Point defects in crystals that contain phosphorus: distance to the site's neighbours and change in volume per atom

PBEsol calculations in VASP supply the distance to the site's neighbours and change in volume per atom for the 9 point defects in crystals that contain phosphorus of this table.

```
crystal,crystal structure,defect,mean distance to neighbours (Å),change in volume (%)
Al2PN,P3m1,"25% Sn, −2% biaxial strain in the (0001) plane",2.69,6.368
B8PN7,Pm,6.25% Si,1.72,3.606
Au2P3,C2/m,5.56% Te,2.60,3.178
Al3AsP2,C222,"Cd-doped, cell of 24 atoms",2.54,1.445
InP,wurtzite,"Se-doped, cell of 36 atoms",2.71,1.369
Al2Ga3As2P3,Cm,16.7% Mg,2.51,0.882
Ca3PCl3,Pm-3m,"Se-doped, cell of 28 atoms",2.89,-0.079
ScP,rock salt,6.25% Zr,2.62,-0.181
Ga2AsP,Cm,12.5% Si,2.38,-0.263
```

Se-doped Ca3PCl3 has the largest distance to the site's neighbours in the table (2.89 Å). The smallest belongs to B8PN7 with 6.25% Si (1.72 Å). In this table, the change in volume per atom and the distance to the site's neighbours show no clear relation.